## Calculated band gap, ionisation energy and electron affinity of sheets that contain selenium

We calculated the band gap, ionisation energy and electron affinity of 10 sheets that contain selenium with r2SCAN, using GPAW. The results are given in the table. The structures used here had been relaxed with rev-vdW-DF2.

| crystal | form | band gap (eV) | ionisation energy (eV) | electron affinity (eV) |
|---|---|---|---|---|
| WTeSe | 4 layers | 0.39 | 3.59 | 3.20 |
| Ge2TeSe | single layer | 0.65 | 4.35 | 3.71 |
| GeSe | 3 layers | 1.09 | 4.69 | 3.60 |
| WMoTe2Se2 | 2 layers | 1.13 | 5.02 | 3.89 |
| Pb2TeSe | single layer | 1.14 | 4.50 | 3.36 |
| Ge2SeS | 4 layers | 1.28 | 4.87 | 3.59 |
| Ge4Se3S | single layer | 1.44 | 4.70 | 3.26 |
| PtSe2 | single layer | 1.54 | 5.95 | 4.41 |
| WSe2 | parallel, Se over Se | 1.64 | 5.27 | 3.64 |
| GaSe | 2 layers | 1.94 | 5.77 | 3.83 |

The electron affinity ranges from 3.20 eV for WTeSe to 4.41 eV for PtSe2. Where the electron affinity is larger, the ionisation energy is usually higher too. An exception is Ge2TeSe. Its electron affinity is larger than that of Ge2SeS (3.71 eV against 3.59 eV), but its ionisation energy is lower: 4.35 eV against 4.87 eV.